For 10 crystals of space group P2/m that contain carbon, the lattice parameter a and lattice parameter b were computed with PET-OMat-S in UPET. The table shows them. The calculations do not establish that all of these crystals can be made. A few of them exist only on paper.

```
crystal     a (Å)  b (Å)
Ge3C       6.0552   3.67
Si3C       5.8159   3.42
TaNb2C3    5.5109   3.18
Ta8NbWC10  5.4755   3.16
Nb6CN5     5.4669   3.14
TiTa2VC4   5.3269   3.10
ZrNbC      5.2216   3.27
Li3CuB4C4  4.7635   2.76
NbCrC      4.6924   3.02
AgAuB4C4   4.6092   2.76
```

There is a tendency for the lattice parameter a to be larger in crystals whose lattice parameter b is larger. Not every pair follows the tendency. ZrNbC has a larger lattice parameter b than Ta8NbWC10 (3.27 Å against 3.16 Å), yet its lattice parameter a of 5.2216 Å is smaller than the 5.4755 Å of Ta8NbWC10.